# The maximum gap near the Fermi level and substitution energy of point defects in crystals that contain gallium

Below you will find 9 point defects in crystals that contain gallium. Their maximum gap near the Fermi level and substitution energy were calculated with PBE+D3(BJ), and GPAW 26.7.0 was the program used.

| crystal | crystal structure | defect | max. gap near the Fermi level (eV) | substitution energy (eV) |
|---|---|---|---|---|
| Ga2In2TeSe3 | P3m1 | S-doped, cell of 32 atoms | 0.20 | −0.257 |
| GaInSe2 | P3m1 | Al-doped, cell of 32 atoms | 0.39 | −0.209 |
| Ga2TeSe | R3m | I-doped, −1% biaxial strain in the (0001) plane, cell of 28 atoms | 0.43 | 0.466 |
| GaIn3Se2S2 | P3m1 | Te-doped, cell of 32 atoms | 0.46 | 0.670 |
| Ga4Se3S | P3m1 | Te-doped, cell of 32 atoms | 0.85 | 0.696 |
| Ga3InSe4 | P3m1 | Sn-doped, cell of 48 atoms | 0.41 | 1.111 |
| GaInTeSe | Cm | Bi-doped, cell of 32 atoms | 0.25 | 1.257 |
| Ga4SeS3 | Cm | Hg-doped, cell of 32 atoms | 0.92 | 1.627 |
| Ga2SeS | P-6m2 | Bi-doped, cell of 32 atoms | 0.94 | 2.582 |

A quick scan shows that the maximum gap near the Fermi level ranges from 0.20 eV for S-doped Ga2In2TeSe3 up to 0.94 eV for Bi-doped Ga2SeS. Next, compare maximum gap near the Fermi level and substitution energy. In this table, a larger maximum gap near the Fermi level usually goes along with a higher substitution energy. Exceptions do occur, such as I-doped Ga2TeSe compared with Bi-doped GaInTeSe. With 0.43 eV against 0.25 eV, I-doped Ga2TeSe has the larger maximum gap near the Fermi level, but its substitution energy (0.466 eV) is lower than that of Bi-doped GaInTeSe (1.257 eV).

Here every defect is neutral, and the energies assume that atoms are exchanged with the pure elements.